Below are the minimum optical phonon frequency, Debye temperature and Poisson's ratio of 10 crystals that contain silicon. All values come from PET-OMat-S calculations run in UPET 0.3.1.

\begin{tabular}{lrrr}
\hline
crystal & min. optical phonon at Γ (cm⁻¹) & elastic Debye temperature (K) & Poisson's ratio \\
\hline
Ir3Ru2Si10 (I4/mmm) & 36.8 & 312.9 & 0.395 \\
ZrTiSiGe (Pmmm) & -32.9 & 291.2 & 0.382 \\
VNi2PtSi4 (Pm) & 72.9 & 356.9 & 0.366 \\
Hf2SiC (R-3m) & 116.6 & 337.6 & 0.315 \\
NbSiC2 (R3m) & 150.1 & 580.3 & 0.313 \\
Ta2SiGe (Pmmm) & -98.3 & 327.2 & 0.306 \\
Si7Ge3Sn4 (Imm2) & 37.8 & 333.2 & 0.246 \\
Si14SnPb (P-42m) & 65.6 & 441.0 & 0.242 \\
ZrHfSi3Ge (Cm) & 97.7 & 419.6 & 0.238 \\
Si4Ge5Sn (I-4m2) & 53.4 & 371.5 & 0.224 \\
\hline
\end{tabular}

A higher Debye temperature is, as a rule, accompanied by a higher minimum optical phonon frequency. Si14SnPb departs from this pattern relative to Hf2SiC. Its Debye temperature is higher, 441.0 K against 337.6 K, while its minimum optical phonon frequency is lower, 65.6 cm⁻¹ against 116.6 cm⁻¹. The minimum optical phonon frequency is highest for NbSiC2 (150.1 cm⁻¹) and lowest for Ta2SiGe (-98.3 cm⁻¹). At nearly equal Debye temperature, 327.2 K for Ta2SiGe and 333.2 K for Si7Ge3Sn4, the two crystals differ clearly in minimum optical phonon frequency, with -98.3 cm⁻¹ and 37.8 cm⁻¹. The 5 crystals that contain germanium have a mean minimum optical phonon frequency of 11.5 cm⁻¹, the others one of 88.4 cm⁻¹.

Any negative value in the phonon column represents an imaginary frequency. Such a value means that this form of the structure is not stable.